# Calculated effective hole mass, formation energy and effective electron mass of crystals of space group P-3m1

This report covers 11 crystals of space group P-3m1. For each of them I calculated the effective hole mass, formation energy and effective electron mass with PBE in GPAW, and the table gives the values.

| crystal | hole mass (mₑ) | formation energy (eV/atom) | electron mass (mₑ) |
|---|---|---|---|
| Ba2NaLiPd2H6 | 0.57 | −0.4292 | 0.458 |
| CaMg2Sb2 | 0.21 | −0.7225 | 0.300 |
| KAuBr2 | 1.05 | −0.8029 | 0.316 |
| RbAgBr2 | 1.24 | −1.0585 | 0.306 |
| KAgBr2 | 1.17 | −1.0744 | 0.312 |
| BaNa2S2 | 0.96 | −1.4918 | 0.291 |
| Ba2SrSn3O9 | 1.02 | −2.1656 | 0.153 |
| TiSiO4 | 1.18 | −2.7828 | 1.265 |
| LaLuAl2O6 | 1.91 | −3.0744 | 0.383 |
| Ba3Zr2TiO9 | 1.22 | −3.2102 | 0.645 |
| Ba3Zr2HfO9 | 1.22 | −3.2954 | 0.499 |

As far as I can see, the formation energy tends to run against the effective hole mass: where the effective hole mass is larger, the formation energy is usually lower. I note an exception in RbAgBr2 compared with Ba2SrSn3O9: its effective hole mass is larger (1.24 mₑ versus 1.02 mₑ), while its formation energy is higher (−1.0585 eV/atom versus −2.1656 eV/atom). KAgBr2 and TiSiO4 have nearly the same effective hole mass (1.17 mₑ and 1.18 mₑ), yet their formation energy differs clearly, at −1.0744 eV/atom against −2.7828 eV/atom. I find the highest formation energy for Ba2NaLiPd2H6, at −0.4292 eV/atom, and the lowest formation energy for Ba3Zr2HfO9, at −3.2954 eV/atom. Some of these crystals exist only on paper, and calculations of this kind cannot show whether each of them can be made.